### Volume per atom and density across crystals of two elements

For this table we took 14 crystals of two elements and ran LDA calculations in CP2K 2026.2 to get their volume per atom and density. The mean atomic mass in the table was not a calculated result. It followed directly from the formula.

```
crystal	structure	volume per atom (Å³)	mean atomic mass (u)	density (g/cm³)
NiAg2	I4/mmm	14.15	91	10.735
SnC	WC type	13.87	65	7.822
CuSb4	Ccce	24.18	110	7.561
Te5Se	P1	30.57	119	6.491
CdTe	R3m	33.57	120	5.937
CdSe	zinc blende	27.54	96	5.771
SbTe	P6_3/mmc	37.07	125	5.586
GeB	Iba2	12.62	42	5.489
Al3Ag	Cmmm	15.82	47	4.955
CaIn	I4/mmm	26.06	77	4.936
Sc2Se3	P-3m1	23.12	65	4.694
Si11Pb	P3m1	20.69	43	3.452
AlP	rock salt	15.67	29	3.071
MgO	P4_2/mnm	12.28	20	2.725
```

For volume per atom, the range ran from 12.28 Å³ for MgO up to 37.07 Å³ for SbTe. There was a rough trend: a higher mean atomic mass tended to come with a larger volume per atom. An exception we marked was NiAg2. Its mean atomic mass of 91 u was higher than the 43 u of Si11Pb, but its volume per atom of 14.15 Å³ came out smaller than the 20.69 Å³ of Si11Pb. Among the 3 crystals that contain tellurium, the average volume per atom was 33.74 Å³, against 18.73 Å³ among all the others.